Calculated effective electron mass, band gap and effective hole mass for crystals that contain zinc

What follows is a table of effective electron mass, band gap and effective hole mass for 11 crystals that contain zinc, computed with PBEsol in GPAW 26.7.0. Mean atomic mass in the table comes from the formula, not from the calculations.

```
crystal             electron mass (mₑ)  band gap (eV)  mean atomic mass (u)  hole mass (mₑ)
MgZn7Se2S6 (P3m1)                  0.2            1.5                  52.0             0.4
Zn2BeCd3S6 (P3m1)                  0.2            1.4                  55.8             0.4
ZnBeSe2 (R3m)                      0.2            2.2                  58.1             0.3
Na6ZnS4 (P6_3mc)                   0.3            2.1                  30.1             0.7
MgZnSe2 (Fd-3m)                    0.2            0.3                  61.9             0.5
Zn3TeS2 (R3)                       0.2            1.0                  64.6             0.3
MgZn5S6 (R3)                       0.2            2.3                  45.3             0.5
CaZnHgTe3 (P3m1)                   0.1            0.5                 114.8             0.3
ZnS (wurtzite)                     0.2            2.2                  48.7             0.4
Mg3ZnGe2O8 (P-3m1)                 0.3            2.7                  29.4             1.5
Zn8Cd2TeSeS8 (Pm)                  0.1            0.6                  60.5             0.3
```

By and large, the mean atomic mass is lower for crystals whose band gap is larger. Compare ZnBeSe2 with MgZn7Se2S6: ZnBeSe2 has the larger band gap, 2.2 eV against 1.5 eV, while its mean atomic mass of 58.1 u is higher than the 52.0 u of MgZn7Se2S6. Mean band gap: 0.7 eV for the 3 crystals that contain tellurium, 1.8 eV for all the others. Of all entries, Mg3ZnGe2O8 shows the largest band gap, 2.7 eV, and MgZnSe2 the smallest, 0.3 eV.

With PBEsol, calculated band gaps usually come out below the measured ones.